Bulk modulus, lattice parameter b, shear modulus and lattice parameter c of crystals of space group P2_1/m that contain sulfur

The bulk modulus, lattice parameter b, shear modulus and lattice parameter c of 6 crystals of space group P2_1/m that contain sulfur were calculated with rVV10 in the unnamed plane-wave code and are tabulated below.

```
crystal  bulk modulus (GPa)  b (Å)  shear modulus (GPa)    c (Å)
WSnTeS3               32.72  3.357                 9.05  12.6189
Sn3Se3S               33.47  4.060                14.29  10.7666
Ge2SeS                30.05  3.834                16.77  10.9901
ThS3                  36.52  4.196                17.51   9.0854
ReWTeS3               46.81  3.250                26.80  13.2072
WMoTeS3               50.92  3.304                31.18  13.2456
```

Bulk modulus and shear modulus tend to rise together, a higher bulk modulus mostly going with a higher shear modulus. Although the bulk modulus of WSnTeS3 is higher than that of Ge2SeS (32.72 GPa against 30.05 GPa), its shear modulus is lower (9.05 GPa against 16.77 GPa). WSnTeS3 has the lowest shear modulus (9.05 GPa), and WMoTeS3 the highest (31.18 GPa).